Calculations with rev-vdW-DF2 in CP2K were carried out for 13 elemental crystals. The table gives the resulting Fermi velocity, volume per atom and maximum zone-centre phonon frequency without LO shift.

\begin{tabular}{lrrrr}
\hline
crystal & structure & mean Fermi velocity (×10⁵ m/s) & volume per atom (Å³) & max. phonon at Γ, no LO shift (cm⁻¹) \\
\hline
Ti & P6/mmm & 2.3 & 16.79 & 213.77 \\
Ti & hcp & 2.7 & 17.04 & 183.12 \\
Zr & P6/mmm & 3.3 & 23.01 & 143.79 \\
Hf & hcp & 3.9 & 22.42 & 79.25 \\
Nb & P6/mmm & 4.5 & 18.41 & 190.66 \\
Ta & P6/mmm & 4.6 & 18.34 & 149.68 \\
Pb & diamond & 7.8 & 43.02 & 103.12 \\
Os & hcp & 7.9 & 14.05 & 221.79 \\
Si & I4\_1/amd & 12.5 & 15.49 & 315.98 \\
Au & P6\_3/mmc & 12.8 & 17.57 & 147.37 \\
In & hcp & 12.8 & 27.54 & 119.72 \\
Ag & P6\_3/mmc & 13.8 & 17.52 & 170.96 \\
Al & hcp & 14.8 & 16.75 & 278.33 \\
\hline
\end{tabular}

A higher maximum zone-centre phonon frequency without LO shift generally goes together with a smaller volume per atom in this table. The tendency does not hold for Nb and Au. Although the maximum zone-centre phonon frequency without LO shift of Nb is higher (190.66 cm⁻¹, compared with 147.37 cm⁻¹), its volume per atom of 18.41 Å³ is larger than the 17.57 Å³ of Au. Of the crystals in the table, Pb has the largest volume per atom (43.02 Å³) and Os the smallest (14.05 Å³).